Computed bulk modulus, volume per atom and shear modulus for crystals of space group P-43m

The table lists the bulk modulus, volume per atom and shear modulus of 14 crystals of space group P-43m, which we calculate with MACE-MPA-0+D3(BJ) in MACE 0.3.16.

```
crystal	bulk modulus (GPa)	volume per atom (Å³)	shear modulus (GPa)
GaIn3Sb4	47.25	33.1	19
Zn3CdTe4	49.38	30.2	17
In4SbP3	63.72	28.0	23
Zn3CdSe4	58.80	24.2	21
Hf4Si3GeO16	104.73	23.8	19
Zn3CdS4	72.63	20.8	25
Zr3TiNi4Ge4	156.18	16.1	76
Zn3CdO4	122.59	13.1	31
Al4AsN3	161.62	12.6	50
SiGe3C4	176.88	11.7	117
Si3SnC4	184.30	11.5	115
Hf3TiO8	231.02	10.7	38
B4PN3	219.18	7.5	104
GaB3N4	309.10	7.1	202
```

The bulk modulus and the volume per atom run in opposite directions, with a higher bulk modulus generally going with a smaller volume per atom. In4SbP3 departs from this trend: its bulk modulus is higher than that of Zn3CdSe4 (63.72 GPa against 58.80 GPa), yet its volume per atom is larger (28.0 Å³ against 24.2 Å³). Averaged over the 3 crystals that contain nitrogen, the bulk modulus is 229.97 GPa, compared with 115.23 GPa for the rest. GaB3N4 has the highest bulk modulus in the table (309.10 GPa), and GaIn3Sb4 has the lowest bulk modulus (47.25 GPa).